### Crystals of space group Pnma, calculated net spin moments per atom

The table holds net spin moments per atom for 15 crystals of space group Pnma. The values come from r2SCAN calculations run in VASP. Relaxation of the structures was done first, with PBEsol. The formula alone determines the mean atomic mass given in the table.

| crystal | mean atomic mass (u) | net moment per atom (μB) |
|---|---|---|
| CrAs | 63.5 | 1.294 |
| NbMnP | 59.6 | 0.544 |
| Co3C | 47.2 | 0.938 |
| VO2 | 27.6 | 0.333 |
| EuH2 | 51.3 | 2.333 |
| MnPd2 | 89.3 | 1.553 |
| MnB | 32.9 | 1.021 |
| GdScO3 | 50.0 | 1.400 |
| MnP | 43.0 | 0.767 |
| FeAs | 65.4 | 0.000 |
| Fe3C | 44.9 | 1.596 |
| LiFePO4 | 22.5 | 0.571 |
| Co2Si | 48.7 | 0.494 |
| MnAs | 64.9 | 1.097 |
| Co2Ge | 63.5 | 0.536 |

Sorting by mean atomic mass gives no recognisable order in net spin moment per atom.